Computed values for crystals with the rock-salt structure: lattice parameter a and band gap

Calculations with WC in Quantum ESPRESSO give the lattice parameter a and band gap for each of the 11 crystals with the rock-salt structure in the table. WC usually underestimates band gaps compared with measurement.

```
crystal  a (Å)  band gap (eV)
CsCl      6.91          4.992
LiBr      5.42          4.940
CsBr      7.22          4.423
KBr       6.58          4.366
RbBr      6.87          4.285
NaBr      5.95          4.046
TiC       4.30          0.000
SnAs      5.71          0.000
ZrC       4.68          0.000
GaAs      5.32          0.000
LaN       5.26          0.000
```

As a tendency, a larger lattice parameter a goes with a larger band gap. A few crystals may depart from it. Compare RbBr with LiBr: the lattice parameter a is larger for RbBr (6.87 Å) than for LiBr (5.42 Å), while the band gap of RbBr (4.285 eV) is smaller than that of LiBr (4.940 eV). This is an exception to the tendency.